# Maximum atomic spin moment and density of states near the Fermi level in a set of point defects in crystals that contain ruthenium

Listed below are 14 point defects in crystals that contain ruthenium together with their maximum atomic spin moment and density of states near the Fermi level, each obtained from a PBE calculation in VASP.

| crystal | crystal structure | defect | max. spin moment of an atom (μB) | DOS within 0.4 eV of the Fermi level (states/eV per atom) |
|---|---|---|---|---|
| TiRuO4 | Cmmm | Ta-doped, cell of 24 atoms | 0.88 | 0.51 |
| GdPdRuSi2 | I-4m2 | Si vacancy, cell of 24 atoms | 6.80 | 0.60 |
| SrRu2PbO6 | Imm2 | 16.7% N | 0.23 | 0.37 |
| LiGa4Ru | P4/mmm | Mn-doped, cell of 24 atoms | 2.25 | 0.37 |
| Ti3CoRuMo | P4mm | 8.33% Ta, +0.5% biaxial strain in the (001) plane | 0.57 | 0.77 |
| TaNbCoRu5 | Immm | Mn-doped, cell of 32 atoms | 1.68 | 1.12 |
| Co3RuSi4 | R3 | 25% Bi | 0.00 | 0.57 |
| MnBe4Ru | P6_3mc | Ru vacancy, cell of 35 atoms | 2.89 | 0.39 |
| FeRu2Si | Heusler | Pd-doped, cell of 32 atoms | 3.00 | 0.70 |
| Ti2RuRe | Heusler | Cr-doped, cell of 32 atoms | 2.50 | 0.60 |
| TiIr2RuO8 | Pmmm | Ir vacancy (site 1 of 2), cell of 23 atoms | 0.26 | 0.56 |
| CoRu2Sn | Heusler | Ag-doped, cell of 32 atoms | 1.97 | 1.28 |
| Al4Cu2PtRu | Cmm2 | 6.25% Fe | 2.82 | 0.20 |
| AlNiCuRu | F-43m | Fe-doped, cell of 32 atoms | 2.77 | 0.95 |

There is no evident trend linking the maximum atomic spin moment to the density of states near the Fermi level across these entries. Averaged over the 3 crystals that contain oxygen, the maximum atomic spin moment is 0.46 μB. For the remaining crystals the average is 2.48 μB.